All values of surface energy and mean nearest-neighbour distance in the table refer to 11 films that contain barium and were computed with UPET 0.3.1 at the PET-OMAD-S level.

| crystal | crystal structure | film | surface energy (J/m²) | mean nearest-neighbour distance (Å) |
|---|---|---|---|---|
| BaRu2As2(101) | I4/mmm | 3.9 Å | 1.337 | 2.5888 |
| Ba2CaMoO6(110) | Fm-3m | 5.9 Å | 0.895 | 2.0905 |
| BaN2(010) | C2/c | 4.4 Å | 0.648 | 1.6980 |
| BaZrS3(100) | Pnma | 10.6 Å | 0.586 | 2.5847 |
| BaMgSi(100) | P4/nmm | 4.6 Å | 0.571 | 2.8354 |
| BaSrPI(11-20) | R3m | 4.6 Å | 0.471 | 2.9617 |
| BaCuSbF(100) | P4/nmm | 4.5 Å | 0.413 | 2.5272 |
| BaHgPb(001) | C2/m | 12.2 Å | 0.382 | 3.1697 |
| Ba2InBi(110) | Amm2 | 5.4 Å | 0.374 | 3.3260 |
| BaPb3(0001) | R-3m | 22.9 Å | 0.310 | 3.3391 |
| BaCd2Sb2(10-11) | P-3m1 | 11.0 Å | 0.298 | 2.9353 |

Of all entries, BaRu2As2(101) shows the highest surface energy, 1.337 J/m², and BaCd2Sb2(10-11) the lowest, 0.298 J/m². A smaller mean nearest-neighbour distance is mostly found in crystals whose surface energy is higher. Not all pairs follow the trend. For BaRu2As2(101), the surface energy is higher than for BaN2(010) (1.337 J/m² against 0.648 J/m²), while the mean nearest-neighbour distance of BaRu2As2(101) (2.5888 Å) is larger than that of BaN2(010) (1.6980 Å). An additional exception appears for BaMgSi(100) and BaCuSbF(100), where the higher surface energy belongs to BaMgSi(100) (0.571 J/m², as opposed to 0.413 J/m²) even though the mean nearest-neighbour distance of BaMgSi(100) is larger (2.8354 Å compared with 2.5272 Å).